Below are work function and density of states near the Fermi level of 16 films that contain silicon. All values were calculated with r2SCAN in VASP. Relaxation of the structures was done earlier, with PBEsol.

```
crystal         crystal structure                     film  work function (eV)  DOS within 0.2 eV of the Fermi level (states/eV per atom)
ZrTiSi2(010)               P2_1/m                    5.5 Å                 3.9                                                      0.457
NiSi2(111)               fluorite                    9.3 Å                 4.5                                                      0.270
Ti2SiGe(100)                    –   7 Å, Ti at the surface                 3.9                                                      0.612
ZrTiSi4(110)                 F222                    6.4 Å                 4.0                                                      0.476
CaSi2(11-20)                 R-3m                    5.8 Å                 3.7                                                      0.416
NbWMoSi6(100)                Fmm2                    6.8 Å                 4.1                                                      0.724
CoNiSi2(010)               Pmn2_1                   10.3 Å                 5.0                                                      0.640
IrSi(001)                    Pnma                   12.5 Å                 4.9                                                      0.426
NiSi(010)                    Pmmn                   11.5 Å                 5.0                                                      0.334
HfTiSi3Ge(100)                 C2                    8.6 Å                 4.1                                                      0.416
VW2Si6(110)                  Immm                    8.8 Å                 5.1                                                      0.514
TaSi3C4(11-20)               P3m1                    4.7 Å                 4.7                                                      0.175
Fe5Os2Si7(110)                  –  14 Å, Os at the surface                 4.8                                                      0.303
TiSiGe(001)                  P2/c                    8.6 Å                 3.9                                                      0.629
Pd2SiGe(100)                 P2_1                    9.9 Å                 4.6                                                      0.329
LuOs2Si2(100)              I4/mmm                    4.1 Å                 4.7                                                      0.906
```

Sorting by density of states near the Fermi level gives no clear trend in work function. For CoNiSi2(010) and TiSiGe(001), density of states near the Fermi level nearly matches (0.640 states/eV per atom vs 0.629 states/eV per atom), but work function does not (5.0 eV vs 3.9 eV).